### Volume per atom and density of crystals of space group P4/nmm from calculation

The table lists 12 crystals of space group P4/nmm with their volume per atom and density, calculated with HSE06 in the unnamed code. The mean atomic mass is not a result of the calculations. It follows from the formula.

```
crystal  volume per atom (Å³)  mean atomic mass (u)  density (g/cm³)
InAu                    21.21                   156           12.206
AlAu                    16.64                   112           11.172
TaPt                    16.63                   188           18.774
TaPd                    16.35                   144           14.591
ZnAu                    16.31                   131           13.352
TaRh                    15.96                   142           14.769
TiVAs                   15.62                    58            6.154
SrCaF4                  14.97                    34            3.765
TaNi                    14.23                   120           13.982
CeSnO4                  11.97                    54            7.467
TiVC                    11.41                    37            5.375
TiVN                    10.80                    38            5.783
```

Of all entries, InAu has the largest volume per atom (21.21 Å³) and TiVN has the smallest (10.80 Å³). Comparing any two crystals, the one with the higher mean atomic mass usually has the larger volume per atom too. For TaRh and AlAu, the mean atomic mass is 142 u and 112 u, and the volume per atom is 15.96 Å³ and 16.64 Å³. Here the crystal with the higher mean atomic mass has the smaller volume per atom, against the tendency. Another exception is TaNi compared with TiVAs. Although TaNi has the higher mean atomic mass, 120 u against 58 u for TiVAs, it has a smaller volume per atom: 14.23 Å³ against 15.62 Å³. A mean volume per atom of 18.05 Å³ holds for the 3 crystals that contain gold, against 14.22 Å³ for the rest.